For 11 crystals that contain aluminium, I calculated the isotopically pure lattice thermal conductivity at 300 K, volume per atom and formation energy with PBEsol, using the unnamed code. The values are collected below. Unlike the other columns, the mean atomic mass is taken from the formula rather than from any calculation.

| crystal | structure | lattice thermal conductivity at 300 K, single isotopes (W/(m K)) | mean atomic mass (u) | volume per atom (Å³) | formation energy (eV/atom) |
|---|---|---|---|---|---|
| AlGa2InP4 | Amm2 | 34.92 | 50.6 | 21.423 | -0.38 |
| AlGa3As2P2 | R3m | 31.16 | 56.0 | 21.416 | -0.38 |
| Al2Ga3Sb5 | R3m | 28.64 | 87.2 | 28.792 | -0.12 |
| Al5InAs6 | P3m1 | 22.42 | 58.3 | 23.663 | -0.38 |
| Al3In2As2P3 | R3m | 18.75 | 55.3 | 23.307 | -0.36 |
| AlGa2InAs4 | Amm2 | 18.74 | 72.6 | 24.034 | -0.30 |
| Al2In2As3P | Amm2 | 17.25 | 67.4 | 24.645 | -0.32 |
| AlGaInAs3 | Imm2 | 17.02 | 72.7 | 24.454 | -0.30 |
| Al2In4As5P | P3m1 | 13.97 | 76.6 | 25.836 | -0.25 |
| Al5InSb6 | P3m1 | 13.71 | 81.7 | 30.009 | -0.10 |
| AlIn2SbAs2 | Cm | 10.93 | 88.0 | 28.186 | -0.19 |

The mean atomic mass and the isotopically pure lattice thermal conductivity at 300 K broadly move in opposite directions. Crystals with a higher mean atomic mass mostly have a lower isotopically pure lattice thermal conductivity at 300 K. An exception is Al2Ga3Sb5: its mean atomic mass (87.2 u) is higher than that of Al2In2As3P (67.4 u), yet its isotopically pure lattice thermal conductivity at 300 K (28.64 W/(m K)) is higher than that of Al2In2As3P (17.25 W/(m K)). Although the mean atomic mass is almost identical for Al2Ga3Sb5 (87.2 u) and AlIn2SbAs2 (88.0 u), the isotopically pure lattice thermal conductivity at 300 K differs markedly: 28.64 W/(m K) against 10.93 W/(m K). At the upper end of the isotopically pure lattice thermal conductivity at 300 K values is AlGa2InP4 with 34.92 W/(m K). At the lower end is AlIn2SbAs2 with 10.93 W/(m K).